## Table of elastic constant C33, volume per atom and elastic constant C11 for crystals of space group P6_3/mmc

The following 10 crystals of space group P6_3/mmc were calculated with PBEsol. The program was the unnamed code. The table shows their elastic constant C33, volume per atom and elastic constant C11.

| crystal | C33 (GPa) | volume per atom (Å³) | C11 (GPa) |
|---|---|---|---|
| CrB2 | 699.46 | 7.7 | 611.18 |
| VB2 | 629.88 | 8.2 | 577.95 |
| AlCuO2 | 579.39 | 9.9 | 300.40 |
| GaCuO2 | 499.34 | 10.9 | 243.56 |
| NbPt3 | 449.28 | 15.4 | 476.47 |
| YGaPt2 | 209.09 | 18.3 | 215.89 |
| Ti2InGe | 150.36 | 18.8 | 131.43 |
| SrRhAs | 88.39 | 22.5 | 166.38 |
| InTlS2 | 85.48 | 23.3 | 89.24 |
| ThHg2 | 104.97 | 24.9 | 156.94 |

The elastic constant C33 spans a range from 85.48 GPa for InTlS2 to 699.46 GPa for CrB2. The volume per atom and the elastic constant C33 tend to move in opposite directions. Where the volume per atom is larger, the elastic constant C33 is mostly lower. Not every pair follows this. ThHg2 has a volume per atom of 24.9 Å³, and SrRhAs one of 22.5 Å³. The elastic constant C33 of ThHg2 is higher, however, at 104.97 GPa compared with 88.39 GPa.